For 16 crystals that contain phosphorus, the table reports formation energy, density and volume per atom as obtained from calculations with PBE. These calculations were carried out in VASP 6.6.1. Unlike the other columns, the mean atomic mass comes from the formula alone.

```
crystal      structure  formation energy (eV/atom)  density (g/cm³)  mean atomic mass (u)  volume per atom (Å³)
Ba2Pd4Sb3P        P4mm                     -0.6944              7.3                   110                25.007
Bi4PBrO4          C2/m                     -0.8925              8.4                   101                19.880
Sb2AsP             R3m                      0.1865              5.1                    87                28.711
In2AsP          Pca2_1                     -0.1122              5.5                    84                25.533
Ga2B2Sb3P         Fmm2                      0.1792              5.4                    70                21.475
Al4Sb3P             Cm                     -0.2369              3.8                    63                27.608
Al4In3As3P4        R3m                     -0.3815              3.9                    57                24.293
K2Zn3P2Br2        Ima2                     -0.7409              3.2                    55                28.677
Mn4P             Pm-3m                      0.3758              5.2                    50                16.061
KMnP            P4/nmm                     -0.4508              2.7                    42                25.592
MgCuPCl           Pmm2                     -0.5386              2.8                    39                22.818
Sc4Ga3PN8           Pm                     -0.8877              4.3                    33                12.758
InB5P6              Cm                     -0.1250              3.6                    30                13.672
AlB6P7             R3m                     -0.3220              2.9                    22                12.792
AlB3P2N2          Imm2                     -0.2702              2.2                    19                14.390
Al2B2PN3          P3m1                     -0.7728              3.1                    19                 9.979
```

Sb2AsP shows the largest volume per atom in the table, with 28.711 Å³. Al2B2PN3 lies at the other end, with 9.979 Å³. Crystals with a larger volume per atom tend to have a higher mean atomic mass. The trend does not hold for K2Zn3P2Br2 relative to Bi4PBrO4. The volume per atom is larger for K2Zn3P2Br2 (28.677 Å³) than for Bi4PBrO4 (19.880 Å³). The mean atomic mass of K2Zn3P2Br2 (55 u) is nonetheless lower than that of Bi4PBrO4 (101 u). Another exception involves KMnP and Ga2B2Sb3P. Here KMnP has a larger volume per atom, 25.592 Å³ versus 21.475 Å³. Its mean atomic mass of 42 u is still lower than the 70 u of Ga2B2Sb3P.